This table holds calculated minimum direct gap and density for 11 crystals that contain arsenic. I ran the calculations in VASP at the optB86b-vdW level.

```json
[
  {"crystal": "Na3As", "structure": "P6_3/mmc", "minimum direct gap (eV)": 0.2, "density (g/cm³)": 2.408},
  {"crystal": "GaAs", "structure": "wurtzite", "minimum direct gap (eV)": 0.2, "density (g/cm³)": 5.169},
  {"crystal": "GaIn2AsP2", "structure": "P3m1", "minimum direct gap (eV)": 0.2, "density (g/cm³)": 4.819},
  {"crystal": "Al6SbAs3P2", "structure": "P3m1", "minimum direct gap (eV)": 0.5, "density (g/cm³)": 3.381},
  {"crystal": "B3BiAs2", "structure": "P3m1", "minimum direct gap (eV)": 0.7, "density (g/cm³)": 6.743},
  {"crystal": "K4CdAsP", "structure": "R3m", "minimum direct gap (eV)": 0.8, "density (g/cm³)": 2.431},
  {"crystal": "Cs4CdAsP", "structure": "R3m", "minimum direct gap (eV)": 0.9, "density (g/cm³)": 3.924},
  {"crystal": "CdSiAsP", "structure": "I2_12_12_1", "minimum direct gap (eV)": 1.1, "density (g/cm³)": 4.485},
  {"crystal": "B3SbAs2", "structure": "P3m1", "minimum direct gap (eV)": 1.4, "density (g/cm³)": 5.474},
  {"crystal": "AlAs", "structure": "zinc blende", "minimum direct gap (eV)": 1.9, "density (g/cm³)": 3.638},
  {"crystal": "BAs", "structure": "zinc blende", "minimum direct gap (eV)": 3.2, "density (g/cm³)": 5.120}
]
```

In this table the highest density belongs to B3BiAs2, with 6.743 g/cm³, and the lowest density to Na3As, with 2.408 g/cm³. In these data the minimum direct gap shows no clear dependence on the density.